Crystals of space group P2: calculated band gap, lattice parameter a, effective electron mass and effective hole mass

Calculated band gap, lattice parameter a, effective electron mass and effective hole mass are given below for 7 crystals of space group P2. All values were obtained with PBEsol using CP2K.

```
crystal	band gap (eV)	a (Å)	electron mass (mₑ)	hole mass (mₑ)
LuScTaNbO8	3.657	4.90	2.192	2.6
LuScNb2O8	3.461	4.92	1.975	2.3
Hf2GeSnO8	2.774	4.81	0.444	2.0
LaLuTaNbO8	3.441	5.16	2.557	1.9
YScTaNbO8	3.507	5.00	1.957	1.8
Y2TaNbO8	3.487	5.10	3.220	1.7
Lu2TaNbO8	3.455	5.04	3.755	1.7
```

Where the effective electron mass is larger, the lattice parameter a is usually larger too, although the relation is not strict. The tendency does not hold for LuScTaNbO8 and YScTaNbO8. Although LuScTaNbO8 has a larger effective electron mass (2.192 mₑ, against 1.957 mₑ for YScTaNbO8), its lattice parameter a of 4.90 Å is smaller than the 5.00 Å of YScTaNbO8. The lattice parameter a is largest for LaLuTaNbO8, at 5.16 Å, and smallest for Hf2GeSnO8, at 4.81 Å.